# Density, formation energy and volume per atom across crystals of space group R3m that contain sulfur

Below are 10 crystals of space group R3m that contain sulfur. For each one, the table shows the density, formation energy and volume per atom that come out of our SevenNet-l3i5 calculations in SevenNet.

```
crystal     density (g/cm³)  formation energy (eV/atom)  volume per atom (Å³)
CaMg2HgS4             4.260                       -1.18                  20.3
Tl3AsS3               6.376                       -0.32                  29.2
RbS3Cl                2.240                       -0.35                  32.2
MgCd3Se2S2            4.448                       -0.80                  27.2
CdPbS2                5.162                       -0.49                  30.9
Cd7SeS6               4.699                       -0.64                  26.7
MgHg3Se2S2            6.300                       -0.45                  27.9
Zn5Pb2SeS6            4.993                       -0.64                  24.1
MgZn3Se2S2            4.055                       -0.91                  22.6
Li3VTe3S              3.384                       -0.76                  29.9
```

The formation energy runs from -1.18 eV/atom for CaMg2HgS4 up to -0.32 eV/atom for Tl3AsS3. The table shows a clear tendency. Crystals whose volume per atom is larger mostly have a formation energy that is higher too. MgCd3Se2S2 breaks this: its volume per atom is 27.2 Å³ against 24.1 Å³ for Zn5Pb2SeS6, so it has the larger volume per atom, yet its formation energy of -0.80 eV/atom is lower than the -0.64 eV/atom of Zn5Pb2SeS6. We also see it for CdPbS2 compared with Tl3AsS3: CdPbS2 has the larger volume per atom, 30.9 Å³ to 29.2 Å³, while its formation energy of -0.49 eV/atom is lower than the -0.32 eV/atom we get for Tl3AsS3. Among these crystals, 4 contain magnesium. Their formation energy averages -0.83 eV/atom, compared with -0.53 eV/atom for the others. MgZn3Se2S2 -0.91 eV/atom, MgCd3Se2S2 -0.80 eV/atom, MgHg3Se2S2 -0.45 eV/atom: we swap one element for the next one down its group, and the formation energy goes up at every step.